**Density and elastic constant C44 across crystals of space group Pa-3**

Below are the density and elastic constant C44 of 14 crystals of space group Pa-3, each calculated with PBEsol using Quantum ESPRESSO 7.5.

```json
[
  {"crystal": "SiO2", "density (g/cm³)": 4.52, "C44 (GPa)": 214.4},
  {"crystal": "CuS2", "density (g/cm³)": 4.58, "C44 (GPa)": 46.6},
  {"crystal": "FeS2", "density (g/cm³)": 5.28, "C44 (GPa)": 125.3},
  {"crystal": "ZnSe2", "density (g/cm³)": 6.13, "C44 (GPa)": 39.4},
  {"crystal": "CdSe2", "density (g/cm³)": 6.21, "C44 (GPa)": 21.3},
  {"crystal": "RuS2", "density (g/cm³)": 6.32, "C44 (GPa)": 104.9},
  {"crystal": "GeO2", "density (g/cm³)": 6.64, "C44 (GPa)": 155.2},
  {"crystal": "CdTe2", "density (g/cm³)": 6.76, "C44 (GPa)": 18.0},
  {"crystal": "SnO2", "density (g/cm³)": 7.49, "C44 (GPa)": 110.7},
  {"crystal": "HgSe2", "density (g/cm³)": 7.90, "C44 (GPa)": 14.1},
  {"crystal": "RuSe2", "density (g/cm³)": 8.32, "C44 (GPa)": 84.3},
  {"crystal": "RuTe2", "density (g/cm³)": 9.03, "C44 (GPa)": 70.9},
  {"crystal": "OsS2", "density (g/cm³)": 9.62, "C44 (GPa)": 118.9},
  {"crystal": "OsSe2", "density (g/cm³)": 11.07, "C44 (GPa)": 95.7}
]
```

The density does not follow the elastic constant C44 in any clear way here.